The following 6 crystals that contain selenium were calculated with WC. The program was Elk 10.4.9. The table shows their densities of states near the Fermi level. The structures used here come from an earlier relaxation with r2SCAN. The mean atomic mass depends only on the formula. It is therefore not an outcome of the calculations.

```json
[
  {"crystal": "YSe (rock salt)", "mean atomic mass (u)": 84, "DOS within 0.2 eV of the Fermi level (states/eV per atom)": 0.52},
  {"crystal": "CdSe (rock salt)", "mean atomic mass (u)": 96, "DOS within 0.2 eV of the Fermi level (states/eV per atom)": 0.33},
  {"crystal": "ZnSe (rock salt)", "mean atomic mass (u)": 72, "DOS within 0.2 eV of the Fermi level (states/eV per atom)": 0.36},
  {"crystal": "Li2NbSe2 (P-4m2)", "mean atomic mass (u)": 53, "DOS within 0.2 eV of the Fermi level (states/eV per atom)": 0.76},
  {"crystal": "ZnSe (NiAs type)", "mean atomic mass (u)": 72, "DOS within 0.2 eV of the Fermi level (states/eV per atom)": 0.17},
  {"crystal": "MgSe2 (R-3m)", "mean atomic mass (u)": 61, "DOS within 0.2 eV of the Fermi level (states/eV per atom)": 0.12}
]
```

Among these crystals, the density of states near the Fermi level of Li2NbSe2 is highest, namely 0.76 states/eV per atom. That of MgSe2 is lowest, namely 0.12 states/eV per atom. In this table, the mean atomic mass and the density of states near the Fermi level show no clear relation.